Calculated Fermi velocity and mean nearest-neighbour distance of crystals of two elements

For 11 crystals of two elements, the table gives the Fermi velocity and mean nearest-neighbour distance. These are calculated values, obtained with PBEsol in VASP.

| crystal | mean Fermi velocity (×10⁵ m/s) | mean nearest-neighbour distance (Å) |
|---|---|---|
| CaHg3 (Cu3Au type) | 8.49 | 3.2390 |
| HoSb (rock salt) | 0.32 | 3.0641 |
| Ta2Mo (CdI2 type) | 4.60 | 2.7559 |
| RuMo (WC type) | 5.08 | 2.7105 |
| RhMo (WC type) | 4.93 | 2.7098 |
| VMo3 (Cmmm) | 6.08 | 2.6290 |
| CoAg (CsCl type) | 3.03 | 2.6048 |
| CoIr (P-3m1) | 3.83 | 2.4885 |
| NiSe (rock salt) | 7.08 | 2.4512 |
| MoS3 (ReO3 type) | 5.52 | 2.3158 |
| IrSi (wurtzite) | 5.87 | 2.2996 |

In this table there is no clear relation between the mean nearest-neighbour distance and the Fermi velocity. The mean nearest-neighbour distance spans from 2.2996 Å for IrSi to 3.2390 Å for CaHg3.